# Computed effective electron mass and band gap of selected crystals of 5 elements

This table collects calculated effective electron mass and band gap for 15 crystals of 5 elements. All values come from PBEsol calculations carried out in Quantum ESPRESSO.

```
crystal         structure  electron mass (mₑ)  band gap (eV)
Ca2LiMg2B3N6         Fmmm                0.38            2.0
ScZnAlSnN4             Pm                0.18            0.8
Y2Sc4AlGaN8            P1                0.28            0.5
Mg3ZnSiSnO8           R3m                0.30            2.3
YAl2Ga4InN8            Pm                0.19            1.5
CsNaYTlCl6          F-43m                0.59            4.2
KLiTaNbO6           F-43m                0.39            1.9
Al4GaIn2BN8            Cm                0.24            1.9
Al3GaInB3N8            Pm                0.42            2.3
ZrHfSi3GeN8            Pm                1.04            2.2
Ba2Ca2BiSbS          I4mm                0.15            0.4
Hf3Si2Ge2SnO16         P1                1.25            3.7
KBe2BO3F2             R32                0.58            6.2
KCaNbPbO6           F-43m                0.29            1.7
MgAu2SiSe3S            Cm                0.12            0.4
```

A mean band gap of 3.2 eV is found for the 5 crystals that contain oxygen, and one of 1.6 eV for the remainder. As a rule, though not without exceptions, the crystals whose band gap is larger also have the larger effective electron mass. Compared with KLiTaNbO6, Mg3ZnSiSnO8 has the larger band gap (2.3 eV against 1.9 eV) and yet the smaller effective electron mass (0.30 mₑ against 0.39 mₑ).